Density, formation energy and lattice parameter a, computed for crystals of space group P3m1 that contain carbon

So what's in the table: 10 crystals of space group P3m1 that contain carbon, with density, formation energy and lattice parameter a for each, worked out using LDA in VASP.

\begin{tabular}{lrrr}
\hline
crystal & density (g/cm³) & formation energy (eV/atom) & a (Å) \\
\hline
Si5Ge4Sn3C4 & 5.0 & 0.497 & 3.6038 \\
Hf2GeSnC2 & 8.9 & 0.157 & 3.4474 \\
Si6GeC5 & 3.5 & -0.054 & 3.0333 \\
SrSiCO & 3.6 & -0.074 & 3.5398 \\
Ta3Nb3C4 & 11.2 & -0.398 & 3.1034 \\
TiMoC & 7.1 & -0.511 & 2.9716 \\
NbW2C2N & 13.4 & -0.608 & 2.9023 \\
TaMoCN & 12.1 & -0.672 & 2.8899 \\
Ta2Nb4C3N3 & 10.5 & -0.998 & 3.0120 \\
TiNbCN & 6.9 & -1.255 & 2.9888 \\
\hline
\end{tabular}

There's a general trend here: the larger the lattice parameter a, the higher the formation energy, more or less. It doesn't hold for Ta2Nb4C3N3 compared with TiMoC. Its lattice parameter a is larger (3.0120 Å against 2.9716 Å), yet its formation energy, at −0.998 eV/atom, is lower than that of TiMoC, at −0.511 eV/atom. There's a further exception with NbW2C2N and TiNbCN. The lattice parameter a of TiNbCN (2.9888 Å) is larger than that of NbW2C2N (2.9023 Å), and yet the formation energy of TiNbCN, −1.255 eV/atom, is lower than that of NbW2C2N, −0.608 eV/atom.